**Calculated values of density and volume per atom: crystals of space group Pm-3m**

Listed here are 9 crystals of space group Pm-3m together with their density and volume per atom, as calculated in VASP at the PBEsol level. The mean atomic mass given for each crystal follows from its formula alone.

```
crystal,density (g/cm³),volume per atom (Å³),mean atomic mass (u)
Al,2.3,19.77,27
Li3HSe,2.8,11.89,20
Rh3GaC,10.2,12.76,78
Gd,8.1,32.27,157
KSi6,1.7,28.66,30
Ta4C3,14.8,12.21,109
Cl,2.7,21.58,35
Ca3AsP,2.6,29.35,45
Zn3SnO,7.1,15.53,66
```

As a rule, though not always, a higher mean atomic mass comes with a higher density. KSi6 and Li3HSe run against this trend. The mean atomic mass of KSi6 is higher (30 u versus 20 u), while its density is lower (1.7 g/cm³ versus 2.8 g/cm³). The lower density of KSi6 compared with Li3HSe, despite its heavier atoms, comes from its larger volume per atom, 28.66 Å³ against 11.89 Å³. As density is mean atomic mass over volume per atom, this accounts for the difference. Ta4C3 has the highest density in the table, at 14.8 g/cm³, while KSi6 has the lowest, at 1.7 g/cm³.